### The ionisation energy, electron affinity and minimum direct gap of single layers

I ran PBEsol calculations in GPAW for 6 single layers, and the table collects the resulting ionisation energy, electron affinity and minimum direct gap. The structures themselves come from an earlier relaxation with rev-vdW-DF2.

```json
[
  {"crystal": "BN", "ionisation energy (eV)": 5.91, "electron affinity (eV)": 1.28, "minimum direct gap (eV)": 4.63},
  {"crystal": "PbO", "ionisation energy (eV)": 4.47, "electron affinity (eV)": 1.82, "minimum direct gap (eV)": 2.65},
  {"crystal": "InI", "ionisation energy (eV)": 4.92, "electron affinity (eV)": 2.74, "minimum direct gap (eV)": 2.19},
  {"crystal": "TiGeO3", "ionisation energy (eV)": 5.72, "electron affinity (eV)": 3.90, "minimum direct gap (eV)": 2.12},
  {"crystal": "WTe2", "ionisation energy (eV)": 4.77, "electron affinity (eV)": 3.66, "minimum direct gap (eV)": 1.11},
  {"crystal": "GeSe", "ionisation energy (eV)": 4.63, "electron affinity (eV)": 3.54, "minimum direct gap (eV)": 1.09}
]
```

Crystals with a larger electron affinity mostly turn out to have a smaller minimum direct gap. TiGeO3 and GeSe break the pattern. With 3.90 eV, TiGeO3 has the larger electron affinity (against 3.54 eV for GeSe), while its minimum direct gap of 2.12 eV is larger than the 1.09 eV of GeSe.